**Calculated band gaps of crystals of space group Amm2**

I run r2SCAN calculations in the unnamed plane-wave code for 15 crystals of space group Amm2, and the table shows the resulting band gaps. I relaxed the crystal structures beforehand with PBE, a different method from the one behind these values. The mean atomic mass is taken from the formula, not from the calculations.

| crystal | mean atomic mass (u) | band gap (eV) |
|---|---|---|
| Na5LiS6 | 26.2 | 1.04 |
| Mg2ZnCuO4 | 30.2 | 0.00 |
| K5LiS6 | 32.9 | 1.67 |
| Fe4NiPtB6 | 45.2 | 0.00 |
| ZrGa2WO8 | 45.2 | 3.76 |
| Zr2HfGeO8 | 46.8 | 2.95 |
| SiGe | 50.4 | 0.68 |
| Rb5LiS6 | 52.2 | 1.68 |
| Ba4ZrHfTi2O12 | 55.3 | 2.81 |
| Ba2Sr2RuMoO8 | 55.4 | 0.29 |
| VPb2SbO6 | 68.3 | 1.68 |
| Cs5LiS6 | 72.0 | 1.70 |
| Fe3CoNiPt | 80.0 | 0.00 |
| TiAl2CoPt2 | 91.8 | 0.00 |
| ZrHf3As3C | 107.9 | 0.00 |

In this table, the mean atomic mass does not follow the band gap in any clear way. Take Na5LiS6 1.04 eV, K5LiS6 1.67 eV, Rb5LiS6 1.68 eV, Cs5LiS6 1.70 eV: one element moves down its group, and each step raises the band gap.